Iridium vacancies compared by maximum shift of a host atom, density of states near the Fermi level, defect formation energy and outward shift of the neighbours

Below are 7 iridium vacancies. Their maximum shift of a host atom, density of states near the Fermi level, defect formation energy and outward shift of the neighbours were calculated using PBEsol as implemented in Quantum ESPRESSO.

```
crystal  crystal structure                                                                             defect  max. shift of a host atom (Å)  DOS within 0.4 eV of the Fermi level (states/eV per atom)  defect formation energy (eV)  mean outward shift of neighbours (Å)
MnIrSb        half-Heusler                                                       Ir vacancy, cell of 23 atoms                            0.2                                                      0.480                          1.21                                  -0.1
TiIrO4                Cmmm                                                       Ir vacancy, cell of 23 atoms                            0.3                                                      0.510                          3.32                                   0.2
Ta2NbIr            Heusler                                                       Ir vacancy, cell of 31 atoms                            0.0                                                      0.535                          4.75                                   0.0
IrO2                  Cmmm  Ir vacancy (site 2 of 2), +1% biaxial strain in the (110) plane, cell of 23 atoms                            0.2                                                      0.594                          0.83                                   0.2
ScIr2          cubic Laves                                                       Ir vacancy, cell of 23 atoms                            0.0                                                      0.791                          2.10                                   0.0
Ir                     fcc                                                       Ir vacancy, cell of 35 atoms                            0.0                                                      0.974                          1.92                                   0.0
VIr                 P4/mmm             Ir vacancy, +0.75% biaxial strain in the (001) plane, cell of 31 atoms                            0.2                                                      1.066                          3.36                                   0.0
```

The values give no clear sign that density of states near the Fermi level and defect formation energy are connected in this set.

Each defect is neutral, and its energy assumes atoms are exchanged with the pure elements.